For 9 films with (100) faces, the electron affinity, ionisation energy and minimum direct gap were calculated with WC, using SIESTA 5.4.2. The table collects the results. The geometries are those obtained by relaxing each crystal with PBEsol.

| crystal | crystal structure | film | electron affinity (eV) | ionisation energy (eV) | minimum direct gap (eV) |
|---|---|---|---|---|---|
| BaCdAsF(100) | P4/nmm | 13.1 Å | 2.3 | 3.394 | 1.14 |
| MgZn2O3(100) | Cmc2_1 | 9.7 Å | 4.4 | 6.404 | 2.04 |
| Mg3Br4F2(100) | I4/mmm | 7.7 Å | 3.1 | 7.224 | 4.15 |
| Y10S2O13(100) | – | 11 Å, S at the surface | 3.1 | 5.299 | 2.18 |
| LiSiNO(100) | Pca2_1 | 7.8 Å | 2.5 | 6.061 | 3.59 |
| BaCa2As2(100) | Cmc2_1 | 6.9 Å | 2.7 | 2.973 | 0.30 |
| Al5As3P2(100) | I-4m2 | 5.9 Å | 5.1 | 5.272 | 0.43 |
| MgSiO3(100) | C2/m | 20.7 Å | 3.4 | 6.544 | 3.22 |
| AgAuS(100) | Cmcm | 6.7 Å | 4.1 | 5.173 | 1.36 |

The minimum direct gap ranges from 0.30 eV for BaCa2As2(100) to 4.15 eV for Mg3Br4F2(100). Crystals with a larger minimum direct gap mostly have a higher ionisation energy as well. The tendency does not hold for BaCdAsF(100) and Al5As3P2(100). The minimum direct gap of BaCdAsF(100) is larger (1.14 eV against 0.43 eV), but its ionisation energy is lower (3.394 eV against 5.272 eV). A mean minimum direct gap of 0.62 eV holds for the 3 crystals that contain arsenic, against 2.76 eV for the rest.